Below, 8 crystals of space group P4mm that contain nitrogen are listed together with their density and volume per atom, which were obtained from PBE calculations in VASP 6.6.1. Unlike the other columns, the mean atomic mass follows directly from the formula.

```
crystal   density (g/cm³)  volume per atom (Å³)  mean atomic mass (u)
Hf2TaN3              12.6                 12.73                  96.7
Zn3GeN                5.9                 15.83                  56.6
ZnSn2N2               5.8                 18.83                  66.2
La3N                  5.4                 33.00                 107.7
MgSn2N2               5.1                 18.88                  57.9
ZrAl3B3N              3.8                 11.97                  27.3
Rb3Sc2N3              3.2                 25.47                  48.5
Si3N2                 3.1                 12.08                  22.5
```

The highest density in the table is found for Hf2TaN3 (12.6 g/cm³), the lowest for Si3N2 (3.1 g/cm³). Where the density is higher, the mean atomic mass is mostly higher too. One exception is given by Zn3GeN, whose density (5.9 g/cm³) is higher than that of La3N (5.4 g/cm³) while its mean atomic mass (56.6 u) is lower than that of La3N (107.7 u). La3N is the less dense of the two, although its atoms are heavier. This is explained by the room they take up: the volume per atom is 33.00 Å³ for La3N, against 15.83 Å³ for Zn3GeN. Since density is the mean atomic mass divided by the volume per atom, the larger volume outweighs the higher mass.

Volumes obtained with PBE are usually slightly larger than measured ones, so that densities come out slightly too low.